# Table of outward shift of the neighbours and maximum shift of a host atom, point defects in crystals that contain cobalt

13 point defects in crystals that contain cobalt are listed below with their outward shift of the neighbours and maximum shift of a host atom. All values were calculated with PBE in VASP.

| crystal | crystal structure | defect | mean outward shift of neighbours (Å) | max. shift of a host atom (Å) |
|---|---|---|---|---|
| CoPdO2 | R-3m | Pd-on-Co antisite, cell of 28 atoms | 0.102 | 0.103 |
| Li2NbCo3O8 | P6_3mc | Nb-on-Co antisite, cell of 28 atoms | 0.056 | 0.308 |
| Al3CoNi2 | Cmmm | Al vacancy (next to 2 Co and 6 Ni), cell of 23 atoms | -0.017 | 0.037 |
| TaCoSb | half-Heusler | Sb vacancy, cell of 23 atoms | 0.055 | 0.224 |
| CoNi2S4 | spinel | Ni-on-Co antisite, cell of 28 atoms | 0.047 | 0.048 |
| TaCo6Mo | P4/mmm | Mo vacancy, cell of 31 atoms | -0.060 | 0.064 |
| Co2SiO4 | spinel | Si-on-Co antisite, cell of 28 atoms | -0.241 | 0.430 |
| Mg2CoO4 | spinel | Co-on-Mg antisite, cell of 28 atoms | -0.149 | 0.155 |
| CoSi | P2_13 | Co-on-Si antisite, cell of 32 atoms | 0.002 | 0.111 |
| BeCo | CsCl type | Be-on-Co antisite, cell of 32 atoms | 0.032 | 0.049 |
| CoNi3Si8 | I4/mmm | Ni-on-Si antisite, cell of 24 atoms | 0.144 | 0.209 |
| ZnCo3Si5 | P3m1 | Co-on-Zn antisite, cell of 36 atoms | -0.059 | 0.138 |
| Ti2Al3Co3 | P-4m2 | Ti vacancy (next to 8 Al and 4 Co), cell of 31 atoms | -0.065 | 0.251 |

In this set, the outward shift of the neighbours is no guide to the maximum shift of a host atom. For the Si-on-Co antisite in Co2SiO4 the maximum shift of a host atom is 0.430 Å, the largest maximum shift of a host atom listed. For the Al vacancy in Al3CoNi2 it is 0.037 Å, the smallest maximum shift of a host atom listed. Averaged over the 4 crystals that contain oxygen, the maximum shift of a host atom is 0.249 Å. Averaged over the others, it is 0.126 Å.